## A table of elastic constant C44, elastic constant C11 and volume per atom for crystals of two elements

We calculated the elastic constant C44, elastic constant C11 and volume per atom of 13 crystals of two elements with PBEsol in GPAW 26.7.0, and the results are listed below. The mean atomic mass is included for reference and follows from the formula alone.

```
crystal    structure  C44 (GPa)  C11 (GPa)  volume per atom (Å³)  mean atomic mass (u)
WSi2          P6_222      144.3        454                13.358                    80
MgH2          rutile       36.6         69                 9.994                     9
ZrNi3     Cu3Au type       78.6        276                12.624                    67
MgCl2       P6_3/mmc       15.1         42                25.514                    32
TaIr          P4/mmm      152.1        489                15.632                   187
ScCd       CsCl type       64.5         98                21.056                    79
NiCu2       fluorite       13.4        143                13.155                    62
NaC         I4_1/acd       13.0         51                17.503                    18
HfO2          rutile      102.1        279                12.547                    70
VO2           rutile      130.8        318                 9.734                    28
SbO2        fluorite       36.7        329                11.969                    51
MoSi2         P6_222      148.4        434                13.268                    51
BeTe     zinc blende       50.0        100                22.065                    68
```

- As a rule of thumb, the elastic constant C11 tends to be higher where the elastic constant C44 is higher. There are exceptions.
- Not all crystals follow this pattern. The elastic constant C44 is higher for ZrNi3 (78.6 GPa) than for SbO2 (36.7 GPa), whereas the elastic constant C11 of ZrNi3 (276 GPa) is lower than that of SbO2 (329 GPa).
- Looking down the elastic constant C44 column, the largest value belongs to TaIr (152.1 GPa) and the smallest to NaC (13.0 GPa).
- MgH2 and SbO2 are almost twins in elastic constant C44 (36.6 GPa and 36.7 GPa) but not in elastic constant C11, where they reach 69 GPa and 329 GPa.